I calculated the change in volume per atom and distance to the site's neighbours of 8 point defects in crystals that contain silicon with GFN1-xTB, using tblite 0.8.0, and the table lists the results.

| crystal | crystal structure | defect | change in volume (%) | mean distance to neighbours (Å) |
|---|---|---|---|---|
| Si5Ge3 | Cm | 8.33% Al | 0.6 | 2.495 |
| Si5Sn | P3m1 | 5% Ga | 1.0 | 2.524 |
| SiGeSn | P3m1 | 25% B | -6.7 | 2.278 |
| TiSi6C7 | R3m | 14.3% B | 3.3 | 2.072 |
| Si2Ge3Sn | Cm | 4.17% P | -0.7 | 2.455 |
| Si2GeC | P-4m2 | 25% Ga | 5.3 | 2.511 |
| Si3Ge4Sn | Pmm2 | 12.5% As | -0.9 | 2.564 |
| Si4Ge3Sn | P3m1 | B-doped, cell of 32 atoms | -5.3 | 2.118 |

Sorting the crystals by change in volume per atom brings no clear order into their distance to the site's neighbours. No crystal here exceeds the change in volume per atom of Si2GeC with 25% Ga, which is 5.3 %, and none falls below that of SiGeSn with 25% B, which is -6.7 %.